Listed are 8 films with (101) faces with their work function, density of states near the Fermi level and surface energy, as calculated with PBE in GPAW.

<table>
<tr><th>crystal</th><th>crystal structure</th><th>film</th><th>work function (eV)</th><th>DOS within 0.2 eV of the Fermi level (states/eV per atom)</th><th>surface energy (J/m²)</th></tr>
<tr><td>Zr4CuHg(101)</td><td>P4/mmm</td><td>12.4 Å</td><td>3.3</td><td>1.0</td><td>1.7</td></tr>
<tr><td>In(101)</td><td>I4/mmm</td><td>16.6 Å</td><td>3.8</td><td>0.5</td><td>0.3</td></tr>
<tr><td>BaNi2P2(101)</td><td>I4/mmm</td><td>11.3 Å</td><td>4.1</td><td>0.7</td><td>0.7</td></tr>
<tr><td>Ta2Si(101)</td><td>I4/mcm</td><td>3.9 Å</td><td>4.2</td><td>0.8</td><td>2.4</td></tr>
<tr><td>Ta2Ni(101)</td><td>I4/mcm</td><td>5.7 Å</td><td>4.2</td><td>1.2</td><td>2.7</td></tr>
<tr><td>SrRh2Ge2(101)</td><td>I4/mmm</td><td>7.9 Å</td><td>4.2</td><td>0.7</td><td>1.2</td></tr>
<tr><td>MoGe2(101)</td><td>I4/mmm</td><td>6.2 Å</td><td>4.7</td><td>0.8</td><td>1.6</td></tr>
<tr><td>PtW(101)</td><td>P4/mmm</td><td>11.4 Å</td><td>5.2</td><td>1.0</td><td>2.2</td></tr>
</table>

The surface energy broadly follows the density of states near the Fermi level: crystals whose density of states near the Fermi level is higher mostly have a higher surface energy. The tendency does not hold for Zr4CuHg(101) and Ta2Si(101): the density of states near the Fermi level of Zr4CuHg(101) is higher (1.0 states/eV per atom against 0.8 states/eV per atom), while its surface energy is lower (1.7 J/m² against 2.4 J/m²).